# Crystals of three elements: minimum direct gaps

This table contains calculated values of minimum direct gaps for 8 crystals of three elements. The calculations used SCAN and were carried out in VASP 6.6.1. The crystal structures were relaxed beforehand with r2SCAN. The mean atomic mass is not a calculated result. It follows directly from the chemical formula.

| crystal | structure | mean atomic mass (u) | minimum direct gap (eV) |
|---|---|---|---|
| GeSn3O8 | P312 | 46.4 | 2.8 |
| K3Ag3As2 | R-3m | 73.8 | 1.3 |
| AgNbO3 | R3c | 49.8 | 2.4 |
| ZrGeO4 | P2_1/c | 38.0 | 3.1 |
| ScAl5N6 | P-4m2 | 22.0 | 3.2 |
| Tl2SeBr6 | Fm-3m | 107.5 | 2.2 |
| SiCO4 | P-3m1 | 17.3 | 2.4 |
| AlIn5N6 | P3m1 | 57.1 | 0.2 |

A higher mean atomic mass is mostly accompanied by a smaller minimum direct gap. The tendency does not hold for ZrGeO4 compared with SiCO4. Although the mean atomic mass of ZrGeO4 is higher (38.0 u against 17.3 u), its minimum direct gap, 3.1 eV, is larger than the 2.4 eV of SiCO4. The comparison of Tl2SeBr6 with AlIn5N6 gives a further deviation. Although the mean atomic mass of Tl2SeBr6 is higher (107.5 u against 57.1 u), the minimum direct gap of Tl2SeBr6 is larger (2.2 eV against 0.2 eV). The largest minimum direct gap in the table belongs to ScAl5N6 (3.2 eV), the smallest to AlIn5N6 (0.2 eV).